We ran bond-order in LAMMPS on 8 crystals of two elements. What came out is the volume per atom and maximum zone-centre phonon frequency without LO shift you see in the table.

```
crystal,volume per atom (Å³),"max. phonon at Γ, no LO shift (cm⁻¹)"
GaAs (wurtzite),22.71,308.9
GaAs (zinc blende),22.71,305.5
ZnTe (zinc blende),27.39,241.3
ZnTe (wurtzite),27.41,241.7
CdSe (zinc blende),27.60,226.5
CdSe (wurtzite),27.62,227.8
CdTe (wurtzite),34.09,184.6
CdTe (zinc blende),34.09,184.5
```

Which crystal has the highest maximum zone-centre phonon frequency without LO shift? That's GaAs (wurtzite), at 308.9 cm⁻¹. The lowest belongs to CdTe (zinc blende), at 184.5 cm⁻¹. The maximum zone-centre phonon frequency without LO shift and the volume per atom mostly pull in opposite directions. The crystals with the higher maximum zone-centre phonon frequency without LO shift tend to have the smaller volume per atom. Here's an exception. The maximum zone-centre phonon frequency without LO shift of ZnTe (wurtzite), 241.7 cm⁻¹, is higher than the 241.3 cm⁻¹ of ZnTe (zinc blende). Even so, the volume per atom of ZnTe (wurtzite) is larger: 27.41 Å³, where ZnTe (zinc blende) has 27.39 Å³.